Table of work function and surface energy for films with (11-20) faces

The table below lists the work function and surface energy of 7 films with (11-20) faces, all calculated with PBE in VASP 6.6.1.

| crystal | crystal structure | film | work function (eV) | surface energy (J/m²) |
|---|---|---|---|---|
| AuPd(11-20) | R-3m | 10.1 Å | 5.04 | 1.25 |
| ZrTe(11-20) | NiAs type | 3.7 Å | 3.83 | 0.72 |
| Sb(11-20) | R-3m | 13.1 Å | 4.29 | 0.40 |
| Al2Tl2CoAu(11-20) | R-3m | 4.2 Å | 4.23 | 0.80 |
| Li2Ag(11-20) | R3m | 5.9 Å | 3.02 | 0.52 |
| MoN(11-20) | P6_3/mmc | 5.7 Å | 4.17 | 2.20 |
| SrPtAs(11-20) | P6_3/mmc | 8.6 Å | 3.64 | 0.85 |

Surface energy and work function don't follow each other in any obvious way here. AuPd(11-20) has the largest work function in the table at 5.04 eV, and Li2Ag(11-20) the smallest at 3.02 eV.